### Results of a calculation of density, heat capacity at 300 K, elastic constant C12 and transverse speed of sound for crystals of three elements

In a series of UPET calculations with PET-OMAD-S, the density, heat capacity at 300 K, elastic constant C12 and transverse speed of sound were determined for 7 crystals of three elements, and the table summarizes the outcome.

```
crystal                density (g/cm³)  isobaric heat capacity at 300 K (J/(K·mol of atoms))  C12 (GPa)  transverse speed of sound (km/s)
WMoC2 (P-3m1)                   12.226                                                 18.41      188.3                              4.52
ZrPdSn (half-Heusler)            8.382                                                 24.17       93.8                              2.46
Zr4C3N (Pm-3m)                   6.910                                                 19.16       86.5                              4.72
MgNi3B (Pm-3m)                   6.292                                                 21.18       68.2                              3.14
In3AsP2 (I-4m2)                  5.061                                                 23.10       28.4                              2.40
Al4As3P (P-43m)                  3.393                                                 21.85       54.4                              3.31
KTcO4 (I4_1/a)                   3.301                                                 20.41       15.9                              1.80
```

Within the table, WMoC2 has the highest density, at 12.226 g/cm³, while KTcO4 has the lowest, at 3.301 g/cm³. As a rule, though not without exceptions, the crystals with a higher elastic constant C12 are also those with a higher density. An exception to the trend appears when Al4As3P is compared with In3AsP2. The elastic constant C12 of Al4As3P, 54.4 GPa, is higher than that of In3AsP2, 28.4 GPa, and still its density is lower, 3.393 g/cm³ against 5.061 g/cm³.